This table lists 11 sheets that contain tin together with their minimum direct gap, electron affinity and ionisation energy, each computed with r2SCAN+D3(BJ) as implemented in VASP 6.6.1. The geometries used here were obtained from earlier relaxations with PBE+D3(BJ).

| crystal | form | minimum direct gap (eV) | electron affinity (eV) | ionisation energy (eV) |
|---|---|---|---|---|
| SnO | 5 layers | 2.0 | 3.988 | 4.3 |
| SnPbO2 | 2 layers | 2.6 | 3.662 | 5.6 |
| BaSnF4 | 2 layers | 3.8 | 2.079 | 5.9 |
| GeSn3Se8 | 2 layers | 0.6 | 5.628 | 6.1 |
| SnPb3I8 | 2 layers | 2.6 | 3.675 | 6.2 |
| SnSe2 | single layer | 1.4 | 5.255 | 6.3 |
| Na2SnH6O6 | single layer | 4.7 | 1.669 | 6.3 |
| Sn3Se2S4 | single layer | 1.3 | 5.182 | 6.5 |
| Mg2SnBr6 | single layer | 3.6 | 3.369 | 6.5 |
| SnS2 | parallel, S over Sn | 1.9 | 5.390 | 7.0 |
| SnO2 | 2 layers | 3.1 | 5.923 | 8.7 |

A larger minimum direct gap is, for the most part, accompanied by a smaller electron affinity. One exception is SnO2 relative to Sn3Se2S4. The minimum direct gap is 3.1 eV for SnO2 and 1.3 eV for Sn3Se2S4, but the electron affinity of SnO2, 5.923 eV, is larger than the 5.182 eV of Sn3Se2S4. Among the 3 crystals that contain selenium, the mean minimum direct gap is 1.1 eV. The remaining crystals have a mean of 3.0 eV.